# Notes on maximum zone-centre phonon frequency without LO shift and mean nearest-neighbour distance of crystals with the rock-salt structure

For 8 crystals with the rock-salt structure I calculated the maximum zone-centre phonon frequency without LO shift and mean nearest-neighbour distance with TPSS, using VASP 6.6.1. The results are in the table.

| crystal | max. phonon at Γ, no LO shift (cm⁻¹) | mean nearest-neighbour distance (Å) |
|---|---|---|
| NbN | 423.8 | 2.2093 |
| ScN | 316.7 | 2.2563 |
| CeN | 319.8 | 2.5170 |
| HfGe | 230.1 | 2.6890 |
| CeS | 287.5 | 2.8316 |
| PbS | 80.2 | 2.9882 |
| PbSe | 54.3 | 3.0993 |
| LaSb | 121.7 | 3.2663 |

Sorting by maximum zone-centre phonon frequency without LO shift roughly reverses the order by mean nearest-neighbour distance, since higher maximum zone-centre phonon frequencies without LO shift tend to come with smaller mean nearest-neighbour distances. One pair that does not fit is CeN (maximum zone-centre phonon frequency without LO shift 319.8 cm⁻¹, mean nearest-neighbour distance 2.5170 Å) and ScN (maximum zone-centre phonon frequency without LO shift 316.7 cm⁻¹, mean nearest-neighbour distance 2.2563 Å). The maximum zone-centre phonon frequency without LO shift of CeN is higher, and still its mean nearest-neighbour distance is larger.